For 9 crystals that contain scandium, we worked out the band gaps. The method was LDA, and the program was VASP 6.6.1. The table shows the values. The structures used here come from an earlier relaxation with PBE. The mean atomic mass is fixed by the formula. The calculations do not change it.

```
crystal,structure,band gap (eV),mean atomic mass (u)
ScAg2,I4/mmm,0.000,86.90
YScAlN3,C2/m,0.307,33.81
Sc2AlN3,Immm,0.382,26.49
Ba2ScNbO6,P4/mmm,0.397,50.85
Sc3InN4,R-3m,0.556,38.21
BaSr3Sc2Nb2O12,P4mm,0.633,43.40
Sc2InN3,C2/m,1.468,41.13
LaYSc2O6,R32,3.811,41.37
YScO3,R32,4.209,36.37
```

In the table, the band gap ranges from 0.000 eV for ScAg2 to 4.209 eV for YScO3. So YScO3 has the largest band gap and ScAg2 the smallest band gap. In this table, the mean atomic mass and the band gap do not seem to be related. Compare Sc2InN3 and LaYSc2O6. Their mean atomic mass is nearly equal, at 41.13 u and 41.37 u. Their band gap differs clearly, at 1.468 eV and 3.811 eV.